Overview of the calculated surface energy and mean nearest-neighbour distance of films that contain oxygen

Calculations with MACE-MPA-0+D3(BJ), carried out in MACE, provided the surface energy and mean nearest-neighbour distance of the 17 films that contain oxygen given in the table.

```
crystal          crystal structure    film  surface energy (J/m²)  mean nearest-neighbour distance (Å)
SrSnO3(100)                   Pnma  11.6 Å                    1.5                               2.1313
Mg5CdO6(100)                  C2/m   4.6 Å                    2.7                               2.0773
CdSnO3(001)                   C2/m   7.2 Å                    1.2                               2.0701
RbKCu2O4(010)                 Amm2   9.4 Å                    0.4                               2.0482
LaGaO3(11-20)                 R-3c   8.3 Å                    1.3                               2.0271
Mg3ZnO4(010)                  C2/m   6.0 Å                    2.3                               2.0137
YCrO3(100)                    Pnma   5.5 Å                    1.8                               1.9874
InGaZnO4(11-20)                R3m   6.6 Å                    1.3                               1.9610
ZnO(110)               zinc blende  11.3 Å                    1.3                               1.9561
MgZnO2(010)                 Pmc2_1  11.2 Å                    1.6                               1.9467
AlInO3(11-20)                  R3c   7.8 Å                    1.6                               1.9139
LiNbO3(11-20)                  R3c   7.7 Å                    1.3                               1.9005
HfTiO4(001)                 P2_1/c   5.2 Å                    1.2                               1.8798
MgSiO3(100)                   C2/m  15.6 Å                    1.2                               1.7793
ZnSiO3(11-20)                  R3m   6.3 Å                    0.0                               1.7429
In2Si2O7(110)                 C2/m  10.4 Å                    1.0                               1.7314
SiO2(0001)                  P3_221   9.2 Å                    2.4                               1.5968
```

For the crystals in the table, the mean nearest-neighbour distance gives no clear indication of the surface energy. Although the mean nearest-neighbour distances of Mg5CdO6(100) and CdSnO3(001) are almost equal, at 2.0773 Å and 2.0701 Å, their surface energies are clearly different, at 2.7 J/m² and 1.2 J/m². The largest mean nearest-neighbour distance in the table is found for SrSnO3(100), at 2.1313 Å, and the smallest for SiO2(0001), at 1.5968 Å.